Calculations with SCAN in VASP 6.6.1 were carried out for 12 crystals that contain tin. The table lists the resulting mean nearest-neighbour distance, formation energy and density. The mean atomic mass column was taken from the formula, not from the calculations.

| crystal | mean nearest-neighbour distance (Å) | formation energy (eV/atom) | mean atomic mass (u) | density (g/cm³) |
|---|---|---|---|---|
| ScAuSn (half-Heusler) | 2.779 | -1.060 | 120.2 | 9.1 |
| Ge4Sn (R3m) | 2.499 | 0.056 | 81.8 | 5.4 |
| BaSnO3 (cubic perovskite) | 2.235 | -2.504 | 60.8 | 7.2 |
| SiSn3O8 (Immm) | 1.898 | -2.055 | 42.7 | 6.5 |
| Sn2Pb3Se5 (C2/m) | 3.016 | -0.508 | 125.4 | 7.4 |
| Ge7Sn (P3m1) | 2.481 | 0.046 | 78.4 | 5.3 |
| Si2Ge3Sn3 (Cm) | 2.505 | 0.172 | 78.8 | 4.9 |
| Si2Ge3Sn2C (R3m) | 2.373 | 0.528 | 65.4 | 4.9 |
| Sn2SbI (P3m1) | 3.073 | -0.110 | 121.5 | 5.3 |
| K2SnCl6 (P2_1/c) | 2.606 | -1.704 | 45.5 | 2.7 |
| Rb2SnCl6 (Fm-3m) | 2.693 | -1.744 | 55.8 | 3.2 |
| GeSn2Te2Se (P-3m1) | 3.003 | -0.200 | 107.4 | 6.3 |

- Sn2SbI came out with the largest mean nearest-neighbour distance, 3.073 Å. At the other end, SiSn3O8 gave 1.898 Å.
- Crystals with a higher mean atomic mass generally had a larger mean nearest-neighbour distance as well.
- Ge4Sn and Rb2SnCl6 went against this trend. Ge4Sn had the higher mean atomic mass of the two (81.8 u against 55.8 u), yet its mean nearest-neighbour distance was smaller: 2.499 Å against 2.693 Å.